Computed lattice parameter b and lattice parameter a of crystals of space group Immm that contain molybdenum

For 7 crystals of space group Immm that contain molybdenum the lattice parameter b and lattice parameter a were computed with LDA, using VASP, and the results are listed below.

| crystal | b (Å) | a (Å) |
|---|---|---|
| Fe2MoB4 | 3.0547 | 2.940 |
| TiMo3 | 4.3732 | 3.117 |
| Ru2MoB4 | 3.2682 | 2.965 |
| ZrMo4N5 | 4.2582 | 2.954 |
| WMo3 | 4.4153 | 3.124 |
| VMo3 | 4.3420 | 3.073 |
| NbMo3 | 4.4484 | 3.144 |

Crystals with a larger lattice parameter a tend to have a larger lattice parameter b as well, though this is a tendency rather than a strict rule. Ru2MoB4 and ZrMo4N5 are a case where the trend breaks. Although Ru2MoB4 has the larger lattice parameter a, at 2.965 Å versus 2.954 Å, its lattice parameter b is smaller, at 3.2682 Å versus 4.2582 Å. NbMo3 has the largest lattice parameter a, at 3.144 Å, while Fe2MoB4 has the smallest, at 2.940 Å.